Table of density and volume per atom for crystals that contain gallium

For 9 crystals that contain gallium we calculated the density and volume per atom with PET-OMat-S, using UPET 0.3.1, and the results are collected in the following table. The mean atomic mass simply follows from each formula and does not come from the calculations.

```json
[
  {"crystal": "Ga2In2Te3Se", "structure": "Fmm2", "density (g/cm³)": 5.678, "mean atomic mass (u)": 103.86, "volume per atom (Å³)": 30.38},
  {"crystal": "AlGa2Sb3", "structure": "C2/m", "density (g/cm³)": 6.189, "mean atomic mass (u)": 88.62, "volume per atom (Å³)": 23.77},
  {"crystal": "ZrGa2", "structure": "Cmmm", "density (g/cm³)": 7.066, "mean atomic mass (u)": 76.89, "volume per atom (Å³)": 18.07},
  {"crystal": "GaFe3P", "structure": "Pm-3m", "density (g/cm³)": 6.161, "mean atomic mass (u)": 53.65, "volume per atom (Å³)": 14.46},
  {"crystal": "Sc3GaN4", "structure": "C2/m", "density (g/cm³)": 4.848, "mean atomic mass (u)": 32.58, "volume per atom (Å³)": 11.16},
  {"crystal": "GaAgO2", "structure": "I-42d", "density (g/cm³)": 6.168, "mean atomic mass (u)": 52.40, "volume per atom (Å³)": 14.11},
  {"crystal": "GaInP2", "structure": "I-42d", "density (g/cm³)": 4.360, "mean atomic mass (u)": 61.62, "volume per atom (Å³)": 23.47},
  {"crystal": "Ga2CO", "structure": "P3m1", "density (g/cm³)": 5.443, "mean atomic mass (u)": 41.86, "volume per atom (Å³)": 12.77},
  {"crystal": "GaAu3", "structure": "Cu3Au type", "density (g/cm³)": 15.458, "mean atomic mass (u)": 165.16, "volume per atom (Å³)": 17.74}
]
```

- The largest volume per atom belongs to Ga2In2Te3Se (30.38 Å³). The smallest volume per atom belongs to Sc3GaN4 (11.16 Å³).
- As a rule of thumb for this table, the mean atomic mass is higher in crystals whose volume per atom is larger.
- Not every pair fits. AlGa2Sb3 has a volume per atom of 23.77 Å³ and GaAu3 one of 17.74 Å³, so the volume per atom of AlGa2Sb3 is larger, but the mean atomic mass of AlGa2Sb3 is lower: 88.62 u, compared with 165.16 u for GaAu3.
- A similar volume per atom does not mean a similar mean atomic mass: ZrGa2 has 18.07 Å³ and GaAu3 has 17.74 Å³, but their mean atomic masses are 76.89 u and 165.16 u.